We calculated the elastic constant C33 and volume per atom of 19 crystals that contain europium. The method was PET-OMat-S, and the program was UPET 0.3.1. The results are in the table.

```
crystal    structure  C33 (GPa)  volume per atom (Å³)
Ba2EuSi6       P-3m1         68                 23.99
LaEuVPO8       I-4m2        263                 14.60
EuCdTeS          R3m         60                 27.95
KEuPt2As2      P-3m1         53                 24.95
EuPd2Ge2      P4/nmm        127                 19.65
Eu4HgSnS6      P-3m1         68                 25.39
EuMnO2          R-3m        185                 13.93
EuGeP2          P3m1         96                 27.65
EuMnSb2       I4/mmm         26                 26.48
EuGeN2          P3m1        151                 16.29
SrEuGe4        I-4m2         70                 25.17
EuPbTe2         R-3m         53                 35.80
Eu3BiP         P-6m2         57                 39.96
EuSiN2          P3m1        299                 14.18
KEuAu2As2      P-3m1         43                 26.22
KEuNi2As2      P-3m1         59                 22.24
BaEuSi4        P-3m1         76                 23.11
EuGaNi2Si       I4mm        116                 16.57
EuSnN2          P3m1        106                 18.47
```

The highest elastic constant C33 belonged to EuSiN2. It came to 299 GPa. The lowest belonged to EuMnSb2, at 26 GPa. Elastic constant C33 and volume per atom tended to move in opposite directions. A higher elastic constant C33 usually came with a smaller volume per atom. Compare EuGeP2 with KEuNi2As2. The elastic constant C33 of EuGeP2 was 96 GPa, that of KEuNi2As2 was 59 GPa. The volume per atom came to 27.65 Å³ and 22.24 Å³. So the volume per atom of EuGeP2 was larger, against the tendency. Another case went against the trend. We compared Eu3BiP with EuMnSb2. The elastic constant C33 was higher for Eu3BiP (57 GPa against 26 GPa). The volume per atom of Eu3BiP was larger than that of EuMnSb2, though (39.96 Å³ against 26.48 Å³). The mean elastic constant C33 was 185 GPa for the 3 crystals that contain nitrogen. It was 89 GPa for all other crystals. The results did not tell us which crystals can be made. Some of them exist only on paper.